### Minimum direct gap, ionisation energy and electron affinity of films with (11-20) faces from calculation

Calculations with BLYP in SIESTA supply the minimum direct gap, ionisation energy and electron affinity of the 6 films with (11-20) faces gathered in the following table. Structural relaxation preceded these calculations and was done with r2SCAN.

```
crystal             crystal structure    film  minimum direct gap (eV)  ionisation energy (eV)  electron affinity (eV)
AlGa2In2Sb5(11-20)                R3m   6.8 Å                    0.559                     4.3                    3.98
Si6GeC(11-20)                     R3m   3.7 Å                    0.886                     4.5                    3.91
GaAlAs2(11-20)                    R3m  10.0 Å                    1.363                     4.8                    3.79
NaNbO3(11-20)                     R3c  11.0 Å                    2.584                     6.2                    3.60
SnPb4Te3S2(11-20)                R-3m   4.4 Å                    1.355                     4.4                    3.03
NaYS2(11-20)                     R-3m   6.0 Å                    1.563                     4.0                    2.45
```

The electron affinity ranges from 2.45 eV for NaYS2(11-20) to 3.98 eV for AlGa2In2Sb5(11-20). Crystals with a larger minimum direct gap mostly have a smaller electron affinity. Against this tendency, GaAlAs2(11-20) has a larger minimum direct gap than SnPb4Te3S2(11-20) (1.363 eV against 1.355 eV) but a larger electron affinity (3.79 eV against 3.03 eV). Similar in minimum direct gap (1.363 eV and 1.355 eV), the crystals GaAlAs2(11-20) and SnPb4Te3S2(11-20) nonetheless differ markedly in electron affinity, at 3.79 eV and 3.03 eV.